For 12 crystals that contain silicon, the table gives the minimum direct gaps. These are calculated values, obtained with PBE0@PBE in GPAW 26.7.0. We took the structures as relaxed with PBE and did not relax them again. The column with the mean atomic mass needs no calculation, since it follows from the formula.

| crystal | structure | mean atomic mass (u) | minimum direct gap (eV) |
|---|---|---|---|
| HfPtSi | half-Heusler | 133.89 | 3.33 |
| Si6GeSn | P-42m | 44.98 | 1.26 |
| Si2Ge | I-4m2 | 42.93 | 1.74 |
| Si7Ge3 | Cm | 41.45 | 2.05 |
| ZrSiC2 | P3m1 | 35.83 | 2.60 |
| SiGe3N4O2 | P1 | 33.40 | 5.35 |
| Si5SnC6 | P3m1 | 27.60 | 4.09 |
| Si5GeN8 | I-4 | 23.22 | 5.93 |
| Si3N4 | I-43d | 20.04 | 6.38 |
| SiO2 | P6_222 | 20.03 | 8.33 |
| SiO2 | fluorite | 20.03 | 4.35 |
| BeSiN2 | I-42d | 16.28 | 5.50 |

The minimum direct gap spans from 1.26 eV for Si6GeSn to 8.33 eV for SiO2 (P6_222). As a rule, the mean atomic mass is lower where the minimum direct gap is larger, with some exceptions. One exception is Si5GeN8, with a minimum direct gap of 5.93 eV and a mean atomic mass of 23.22 u, compared with SiO2 (fluorite), with a minimum direct gap of 4.35 eV and a mean atomic mass of 20.03 u. Its minimum direct gap is larger, but its mean atomic mass is higher.